## Crystals of space group P3m1: formation energy and effective electron mass

Calculations with r2SCAN+D3(BJ) in VASP 6.6.1 give the formation energy and effective electron mass of the 15 crystals of space group P3m1 shown in the table.

<table>
<tr><th>crystal</th><th>formation energy (eV/atom)</th><th>electron mass (mₑ)</th></tr>
<tr><td>HfTiS4</td><td>−1.71</td><td>1.01</td></tr>
<tr><td>TiSnS4</td><td>−1.05</td><td>0.89</td></tr>
<tr><td>ZrSn2SeS5</td><td>−0.98</td><td>0.64</td></tr>
<tr><td>Mo4TeSe4S3</td><td>−0.78</td><td>0.56</td></tr>
<tr><td>AlSiPS</td><td>−0.62</td><td>0.52</td></tr>
<tr><td>SiSnS4</td><td>−0.57</td><td>0.45</td></tr>
<tr><td>BiTeI</td><td>−0.53</td><td>0.34</td></tr>
<tr><td>GePbP2</td><td>0.08</td><td>0.32</td></tr>
<tr><td>Si2SnC3</td><td>0.14</td><td>0.31</td></tr>
<tr><td>GaInS2</td><td>−0.75</td><td>0.20</td></tr>
<tr><td>In8Se5S3</td><td>−0.69</td><td>0.15</td></tr>
<tr><td>Ga2TeSe</td><td>−0.52</td><td>0.14</td></tr>
<tr><td>Ga2In2TeSe3</td><td>−0.58</td><td>0.13</td></tr>
<tr><td>In8Te4Se3S</td><td>−0.54</td><td>0.11</td></tr>
<tr><td>Ga4Tl4Se7S</td><td>−0.42</td><td>0.08</td></tr>
</table>

Si2SnC3 has the highest formation energy in the table, at 0.14 eV/atom, and HfTiS4 the lowest, at −1.71 eV/atom. Formation energy and effective electron mass tend to move in opposite directions, a higher formation energy mostly going with a smaller effective electron mass.

The tendency does not hold for GePbP2 and Ga2In2TeSe3: the formation energy of GePbP2 is higher (0.08 eV/atom against −0.58 eV/atom), while its effective electron mass is larger (0.32 mₑ against 0.13 mₑ). A second deviation occurs between Si2SnC3 and In8Te4Se3S, where the higher formation energy belongs to Si2SnC3 (0.14 eV/atom against −0.54 eV/atom) but the effective electron mass of Si2SnC3, 0.31 mₑ, is larger than that of In8Te4Se3S, 0.11 mₑ. For the 10 crystals that contain sulfur, the mean formation energy is −0.81 eV/atom, against −0.28 eV/atom for the others.